Results: density of states near the Fermi level and defect formation energy of nitrogen vacancies

For 16 nitrogen vacancies, the density of states near the Fermi level and defect formation energy were computed with PBEsol using VASP 6.6.1, and the results are collected in the following table.

```json
[
  {"crystal": "Fe3N", "crystal structure": "P6_322", "defect": "N vacancy, cell of 23 atoms", "DOS within 0.4 eV of the Fermi level (states/eV per atom)": 0.962, "defect formation energy (eV)": 1.297},
  {"crystal": "Ba2N", "crystal structure": "R-3m", "defect": "N vacancy, cell of 35 atoms", "DOS within 0.4 eV of the Fermi level (states/eV per atom)": 0.660, "defect formation energy (eV)": 0.515},
  {"crystal": "Ti4NbN5", "crystal structure": "R-3m", "defect": "N vacancy (site 1 of 3), cell of 39 atoms", "DOS within 0.4 eV of the Fermi level (states/eV per atom)": 0.418, "defect formation energy (eV)": 2.216},
  {"crystal": "Ti3InN4", "crystal structure": "Pm-3m", "defect": "N vacancy (next to 6 Ti), cell of 31 atoms", "DOS within 0.4 eV of the Fermi level (states/eV per atom)": 0.359, "defect formation energy (eV)": 2.092},
  {"crystal": "NbMo3N4", "crystal structure": "P-6m2", "defect": "N vacancy (next to 6 Mo), cell of 31 atoms", "DOS within 0.4 eV of the Fermi level (states/eV per atom)": 0.355, "defect formation energy (eV)": 1.811},
  {"crystal": "Zr2HfN3", "crystal structure": "Cmcm", "defect": "N vacancy (next to 3 Hf and 3 Zr), cell of 23 atoms", "DOS within 0.4 eV of the Fermi level (states/eV per atom)": 0.347, "defect formation energy (eV)": 3.678},
  {"crystal": "Nb2WCN2", "crystal structure": "Amm2", "defect": "N vacancy (next to 2 Nb and 4 W), cell of 29 atoms", "DOS within 0.4 eV of the Fermi level (states/eV per atom)": 0.334, "defect formation energy (eV)": 3.953},
  {"crystal": "ZrHfN2", "crystal structure": "P4/mmm", "defect": "N vacancy (next to 4 Hf and 2 Zr), cell of 31 atoms", "DOS within 0.4 eV of the Fermi level (states/eV per atom)": 0.334, "defect formation energy (eV)": 3.573},
  {"crystal": "Zr2Hf3N5", "crystal structure": "C2/m", "defect": "N vacancy (next to 2 Hf and 4 Zr), cell of 29 atoms", "DOS within 0.4 eV of the Fermi level (states/eV per atom)": 0.331, "defect formation energy (eV)": 3.543},
  {"crystal": "Ti2CN", "crystal structure": "P4/mmm", "defect": "N vacancy, +1% biaxial strain in the (001) plane, cell of 31 atoms", "DOS within 0.4 eV of the Fermi level (states/eV per atom)": 0.301, "defect formation energy (eV)": 2.959},
  {"crystal": "TaNb4N5", "crystal structure": "P-6m2", "defect": "N vacancy (site 3 of 3), cell of 39 atoms", "DOS within 0.4 eV of the Fermi level (states/eV per atom)": 0.241, "defect formation energy (eV)": 4.886},
  {"crystal": "AlInSbN", "crystal structure": "P3m1", "defect": "N vacancy, cell of 35 atoms", "DOS within 0.4 eV of the Fermi level (states/eV per atom)": 0.237, "defect formation energy (eV)": 0.240},
  {"crystal": "ZrHfCN", "crystal structure": "R3m", "defect": "N vacancy, cell of 27 atoms", "DOS within 0.4 eV of the Fermi level (states/eV per atom)": 0.232, "defect formation energy (eV)": 3.294},
  {"crystal": "Sc3TiN4", "crystal structure": "Pm-3m", "defect": "N vacancy (next to 6 Sc), cell of 31 atoms", "DOS within 0.4 eV of the Fermi level (states/eV per atom)": 0.217, "defect formation energy (eV)": 4.067},
  {"crystal": "Al6PN5", "crystal structure": "P3m1", "defect": "N vacancy (site 5 of 5), cell of 35 atoms", "DOS within 0.4 eV of the Fermi level (states/eV per atom)": 0.167, "defect formation energy (eV)": 5.886},
  {"crystal": "Ta4NbN5", "crystal structure": "P-6m2", "defect": "N vacancy (site 3 of 3), cell of 39 atoms", "DOS within 0.4 eV of the Fermi level (states/eV per atom)": 0.166, "defect formation energy (eV)": 5.153}
]
```

The lowest defect formation energy was calculated for the N vacancy in AlInSbN, 0.240 eV, whereas the N vacancy in Al6PN5 reaches the highest defect formation energy in the set, 5.886 eV. In general, the defect formation energy is lower where the density of states near the Fermi level is higher. This does not hold for the N vacancy in Zr2HfN3 compared with the N vacancy in AlInSbN. With a higher density of states near the Fermi level, 0.347 states/eV per atom versus 0.237 states/eV per atom, the N vacancy in Zr2HfN3 nonetheless has a higher defect formation energy, 3.678 eV versus 0.240 eV. Similarly, the results for the N vacancy in Nb2WCN2 and the N vacancy in ZrHfCN do not fit the tendency. With 0.334 states/eV per atom and 0.232 states/eV per atom, respectively, the density of states near the Fermi level is higher for the N vacancy in Nb2WCN2, but the defect formation energy of the N vacancy in Nb2WCN2, 3.953 eV, is higher than that of the N vacancy in ZrHfCN, 3.294 eV. The N vacancy in TaNb4N5 and the N vacancy in AlInSbN have nearly the same density of states near the Fermi level (0.241 states/eV per atom and 0.237 states/eV per atom) but clearly different defect formation energies (4.886 eV and 0.240 eV). The defects are neutral, and their energies refer to atoms exchanged with the pure elements.